For each of 13 oxygen vacancies, the following table gives the outward shift of the neighbours and maximum shift of a host atom as calculated with SevenNet-l3i5 in SevenNet.

```
crystal	crystal structure	defect	mean outward shift of neighbours (Å)	max. shift of a host atom (Å)
Na3VH6O7	R3	O vacancy (4-fold site), cell of 33 atoms	0.350	0.350
Ti3GeO8	Immm	O vacancy (site 1 of 3), cell of 35 atoms	0.302	0.332
TaNbP2O10	P4mm	O vacancy (site 3 of 4), cell of 27 atoms	0.257	0.257
SrCaTi2O6	I-42m	O vacancy (site 2 of 2), cell of 39 atoms	0.131	0.185
Sc2AlInO6	R3	O vacancy (site 1 of 2), cell of 39 atoms	0.069	0.323
NaLiAl2O4	C2/m	O vacancy (6-fold site), cell of 31 atoms	-0.021	0.131
ZrO2	Ccce	O vacancy, +2% biaxial strain in the (110) plane, cell of 23 atoms	-0.046	0.096
ZrHf3O8	P-42m	O vacancy (next to 2 Hf), cell of 23 atoms	-0.049	0.133
MgZnO2	P3m1	O vacancy (next to 3 Mg and 1 Zn), cell of 35 atoms	-0.067	0.284
MgZnSi2O6	R3	O vacancy (next to 1 Mg and 2 Si), cell of 39 atoms	-0.100	0.238
Sr2PbO4	Pbam	O vacancy (next to 1 Pb), cell of 27 atoms	-0.110	0.185
GeSnO4	Cmmm	O vacancy (next to 2 Ge and 1 Sn), cell of 23 atoms	-0.177	0.814
CsLiH4SO5	Cm	O vacancy (site 1 of 4), cell of 23 atoms	-0.681	0.868
```

At the upper end of the range of outward shift of the neighbours lies the O vacancy in Na3VH6O7 with 0.350 Å, and at the lower end the O vacancy in CsLiH4SO5 with -0.681 Å. For these entries, knowing the maximum shift of a host atom does not allow the outward shift of the neighbours to be judged in any clear way.